**Calculated density of states near the Fermi level, volume per atom and density of crystals of space group R-3m**

The table lists the density of states near the Fermi level, volume per atom and density of 12 crystals of space group R-3m. All values were calculated with PBE in CP2K.

| crystal | DOS within 0.2 eV of the Fermi level (states/eV per atom) | volume per atom (Å³) | density (g/cm³) |
|---|---|---|---|
| CoPd | 1.1 | 13.52 | 10.15 |
| NbMn | 1.0 | 15.09 | 8.13 |
| ReW4 | 0.7 | 15.79 | 19.38 |
| TaAl | 0.6 | 17.30 | 9.98 |
| Al4Ni2PtRu | 0.6 | 13.22 | 8.19 |
| CrW4 | 0.5 | 15.23 | 17.17 |
| HgPb | 0.4 | 29.06 | 11.65 |
| TaAgAs2 | 0.4 | 19.22 | 9.48 |
| CoIrSi4 | 0.4 | 14.21 | 7.08 |
| AlAgTe2 | 0.4 | 25.34 | 6.39 |
| ZrTa3C4 | 0.3 | 11.55 | 12.25 |
| Zr2Hf2C3N | 0.2 | 12.62 | 9.70 |

- Of all the crystals, ReW4 has the highest density. It is 19.38 g/cm³. At the other end stands AlAgTe2, with 6.39 g/cm³.
- Compare the density with the density of states near the Fermi level. No clear pattern appears.
- The density of CoPd is 10.15 g/cm³, close to the 9.98 g/cm³ of TaAl. The density of states near the Fermi level, however, is 1.1 states/eV per atom for CoPd and 0.6 states/eV per atom for TaAl.
- Split the table in two. The 3 crystals that contain aluminium have a mean density of 8.19 g/cm³. The rest have 11.67 g/cm³.

Keep in mind that volumes from PBE are usually slightly larger than measured ones. The densities are therefore slightly too low.